Crystals that contain titanium: volume per atom, formation energy and density

For 8 crystals that contain titanium, the table gives the volume per atom, formation energy and density obtained from SevenNet-0 calculations in SevenNet 0.13.0.

| crystal | structure | volume per atom (Å³) | formation energy (eV/atom) | density (g/cm³) |
|---|---|---|---|---|
| TiW7 | P2/m | 16.2 | −0.0975 | 17.1 |
| ZrHf2TiO8 | R3m | 10.7 | −3.2877 | 8.1 |
| La2TiInO6 | P4/mmm | 13.5 | −2.7342 | 6.6 |
| Ba2SrTi3O9 | Cm | 13.1 | −3.1501 | 5.5 |
| TiNb2Mn3P6 | P-31m | 14.8 | −0.7857 | 5.5 |
| Ba3TiO5 | I4/mcm | 18.4 | −2.9466 | 5.4 |
| BaCaTi2O6 | Imm2 | 12.9 | −3.1208 | 4.8 |
| TiO2 | rutile | 10.7 | −3.0586 | 4.1 |

Where the volume per atom is larger, the formation energy is usually higher too. An exception is Ba2SrTi3O9 against TiO2: Ba2SrTi3O9 has the larger volume per atom of the two (13.1 Å³ against 10.7 Å³), yet its formation energy of −3.1501 eV/atom is lower than that of TiO2 (−3.0586 eV/atom).